**Calculated band gap and surface energy of films that contain tellurium**

I calculated the band gap and surface energy for 15 films that contain tellurium with PBEsol, using the unnamed plane-wave code, and list the results below.

```
crystal           crystal structure    film  band gap (eV)  surface energy (J/m²)
Mg2Zn4Te3S3(010)                 Cm   6.2 Å           2.40                  0.264
ZnCd2Te3(100)                  Imm2   6.7 Å           1.59                  0.301
HgZnTe2(110)                  I-42d   8.9 Å           1.14                  0.245
GaInTe5(100)                    I-4  11.9 Å           0.97                  0.238
Pb5Te4Se(110)                I4/mmm   6.4 Å           0.93                  0.159
ScZn2Te3H(11-20)              P-6m2   7.8 Å           0.69                  0.206
CdPb4Te5(110)                  I4/m  14.2 Å           0.60                  0.321
ZnTe(11-20)                  P6_422   9.2 Å           0.49                  0.404
Pb2TeSe(001)                   C2/m  21.8 Å           0.42                  0.395
GeTe(001)                    P4/nmm  13.3 Å           0.40                  0.307
Mn3Cd2Te5(11-20)                R3m   6.8 Å           0.00                  0.348
RhAsTe(001)                   P2_13   9.2 Å           0.00                  1.042
Sc5GeTe4(100)                  I4/m   4.6 Å           0.00                  0.832
Tl2HgSiTe4(001)               I-42m  10.5 Å           0.00                  0.525
Cu2GeTe3(010)                  Imm2  12.6 Å           0.00                  0.378
```

The surface energy is highest for RhAsTe(001) and lowest for Pb5Te4Se(110). On the whole, the band gap falls as the surface energy rises, though not for every pair.

The tendency does not hold for Mg2Zn4Te3S3(010) and Pb5Te4Se(110). Although Mg2Zn4Te3S3(010) has the higher surface energy, 0.264 J/m² compared with 0.159 J/m², its band gap of 2.40 eV is larger than the 0.93 eV of Pb5Te4Se(110). There is a further exception in my results. For ZnCd2Te3(100) I obtain a surface energy of 0.301 J/m² and a band gap of 1.59 eV, whereas for ScZn2Te3H(11-20) the values are 0.206 J/m² and 0.69 eV. So ZnCd2Te3(100) has the higher surface energy, yet its band gap is larger than that of ScZn2Te3H(11-20).